For 9 crystals of space group Amm2, the formation energy and volume per atom were calculated with MACE-MPA-0 in MACE 0.3.16. The results follow.

```
crystal     formation energy (eV/atom)  volume per atom (Å³)
Sr4Al2PN                        −0.411                 28.96
Sr4Ga2PN                        −0.536                 28.46
KYHf2Te6                        −0.808                 36.93
NaLaTi2O6                       −3.194                 11.99
Ga2In6Te7S                      −0.334                 31.99
BaSrPt2Sb6                      −0.543                 28.28
MgCdSn2S4                       −0.609                 29.51
BaCaNb2O6                       −2.867                 13.78
SrHf2PbSe6                      −1.207                 27.50
```

- Where the volume per atom is larger, the formation energy is mostly higher too.
- The trend does not hold for KYHf2Te6 against Sr4Al2PN. Although KYHf2Te6 has a larger volume per atom, 36.93 Å³ compared with 28.96 Å³, its formation energy of −0.808 eV/atom is lower than the −0.411 eV/atom of Sr4Al2PN.
- Another case concerns MgCdSn2S4 and Sr4Ga2PN. The volume per atom is larger for MgCdSn2S4 (29.51 Å³ versus 28.46 Å³), and yet the formation energy of MgCdSn2S4 (−0.609 eV/atom) is lower than that of Sr4Ga2PN (−0.536 eV/atom).

Some of these crystals exist only on paper. Calculations of this kind do not show which of them can be made.